# Density of states near the Fermi level, distance to the site's neighbours and change in volume per atom of point defects in crystals that contain silicon

The calculations cover 13 point defects in crystals that contain silicon. They were run with r2SCAN+SOC in the unnamed plane-wave code. The table collects the resulting density of states near the Fermi level, distance to the site's neighbours and change in volume per atom.

| crystal | crystal structure | defect | DOS within 0.4 eV of the Fermi level (states/eV per atom) | mean distance to neighbours (Å) | change in volume (%) |
|---|---|---|---|---|---|
| Nb3Si | Pm-3n | Sb-doped, cell of 32 atoms | 0.99 | 2.94 | 1.5 |
| LaSi | Pnma | As-doped, cell of 32 atoms | 0.73 | 2.93 | 0.5 |
| Y5Si3 | P6_3/mcm | Hf-doped, cell of 32 atoms | 0.59 | 2.98 | -1.7 |
| BaSi2 | P6/mmm | Ca-doped, cell of 36 atoms | 0.52 | 3.41 | -1.4 |
| HfNi2Si2 | I4/mmm | Ta-doped, cell of 45 atoms | 0.51 | 2.94 | -0.6 |
| Ti3WSi8 | Amm2 | Ge-doped, cell of 36 atoms | 0.38 | 2.54 | 0.7 |
| PtSi | Pnma | 12.5% Zr | 0.36 | 2.76 | 3.4 |
| HfSi | Pnma | 25% Nb | 0.34 | 2.70 | -2.4 |
| Si2Sn | C2/m | 25% As | 0.24 | 2.62 | -2.9 |
| WSiGe | I4mm | 11.1% In | 0.22 | 2.75 | 2.4 |
| WSi4C5 | R3m | V-doped, cell of 40 atoms | 0.20 | 1.97 | -0.5 |
| RuSi | CsCl type | In-doped, cell of 32 atoms | 0.14 | 2.63 | 2.0 |
| WSi2 | I4/mmm | Ru-doped, cell of 48 atoms | 0.13 | 2.62 | -0.3 |

The distance to the site's neighbours is largest for Ca-doped BaSi2 (3.41 Å). It is smallest for V-doped WSi4C5 (1.97 Å). The distance to the site's neighbours and the density of states near the Fermi level tend to go together. A larger distance to the site's neighbours mostly comes with a higher density of states near the Fermi level. An exception appears with WSiGe with 11.1% In and Ge-doped Ti3WSi8. Of the two, WSiGe with 11.1% In has the larger distance to the site's neighbours: 2.75 Å versus 2.54 Å. Its density of states near the Fermi level, however, is lower: 0.22 states/eV per atom versus 0.38 states/eV per atom.